**Band gaps of crystals of space group I-4m2 that contain silicon**

Below are 7 crystals of space group I-4m2 that contain silicon with their band gaps, calculated with r2SCAN+rVV10 using VASP 6.6.1. The geometries used here had been relaxed with PBE first. Mean atomic masses were taken from the formulas rather than calculated.

| crystal | mean atomic mass (u) | band gap (eV) |
|---|---|---|
| GaSi | 49 | 0.000 |
| TaSi | 105 | 0.000 |
| SiSn | 73 | 0.000 |
| HfSi2SnO8 | 40 | 3.199 |
| YTaSi2O8 | 38 | 3.755 |
| ZrHfSiGeO8 | 42 | 5.205 |
| ZrHfSi2O8 | 38 | 5.243 |

Crystals with a higher mean atomic mass tend to have a smaller band gap. ZrHfSiGeO8 and HfSi2SnO8 run the other way. The mean atomic mass of ZrHfSiGeO8, at 42 u, is higher than the 40 u of HfSi2SnO8, yet the band gap of ZrHfSiGeO8 is larger, at 5.205 eV against 3.199 eV. In the table, 4 crystals contain oxygen. Their mean band gap is 4.351 eV, compared with 0.000 eV for the rest.